For this sheet I ran PBE+U calculations in VASP 6.6.1 on 7 crystals of space group P-1 that contain oxygen. The table gives the resulting maximum atomic spin moment and band gap on the k-point mesh. A gap below 0.1 eV counts as zero. Unlike the other columns, the mean atomic mass comes from the formula and not from any calculation.

```
crystal      mean atomic mass (u)  max. spin moment of an atom (μB)  gap on the k-point mesh (eV)
KMnW2O8                     49.14                              3.83                          1.85
VCdB2O6                     28.10                              1.03                          1.68
CaV3CoO10                   27.46                              2.97                          1.42
Rb2K2Mn3O5                  41.16                              4.52                          1.08
Rb4VO4                      50.76                              0.96                          0.69
MnHg2TeO6                   67.97                              4.59                          0.50
La5CoOs3O16                 63.21                              2.67                          0.31
```

In most cases, the crystal with the larger band gap on the k-point mesh has the lower mean atomic mass. I note an exception in KMnW2O8 and CaV3CoO10: KMnW2O8 has the larger band gap on the k-point mesh (1.85 eV, against 1.42 eV for CaV3CoO10), while its mean atomic mass of 49.14 u is higher than the 27.46 u of CaV3CoO10. The band gap on the k-point mesh ranges from 0.31 eV for La5CoOs3O16 up to 1.85 eV for KMnW2O8.